We calculated the distance to the site's neighbours, substitution energy and change in volume per atom of 9 antimony-doped crystals that contain oxygen with PET-OMAD-S in UPET 0.3.1, and the results are listed below.

```
crystal	crystal structure	defect	mean distance to neighbours (Å)	substitution energy (eV)	change in volume (%)
RuO2	P4_2/mnm	Sb-doped, cell of 24 atoms	2.014	-0.3	2.3
SnSiO4	Cmmm	Sb-doped, cell of 24 atoms	2.022	2.1	0.3
NbO	Pm-3m	Sb-doped, cell of 24 atoms	2.232	3.8	2.5
CoSnO2	R-3m	Sb-doped, cell of 28 atoms	2.234	0.5	0.4
Ba2Nb5O9	P4/mmm	Sb-doped, cell of 32 atoms	2.253	4.6	3.5
ZnO	rock salt	Sb-doped, cell of 54 atoms	2.258	2.6	2.8
Mg2ZnO3	P-3m1	Sb-doped, +1.2% biaxial strain in the (0001) plane, cell of 24 atoms	2.267	7.4	4.2
TiCd2SnO6	R3	Sb-doped, cell of 40 atoms	2.296	0.6	0.7
Ta2O2F3	C2/c	Sb-doped, cell of 28 atoms	2.438	2.4	1.4
```

As a rule of thumb, the change in volume per atom tends to be larger where the substitution energy is higher. There are exceptions. Sb-doped SnSiO4 goes against this: its substitution energy is higher than that of Sb-doped RuO2 (2.1 eV against −0.3 eV), yet its change in volume per atom is smaller (0.3 % against 2.3 %). The 3 crystals that contain tin have a mean change in volume per atom of 0.5 %. The others average 2.8 %. No crystal here goes above the change in volume per atom of Sb-doped Mg2ZnO3, which is 4.2 %, or below that of Sb-doped SnSiO4, which is 0.3 %. The defect energies are for neutral defects, with atoms exchanged with the pure elements.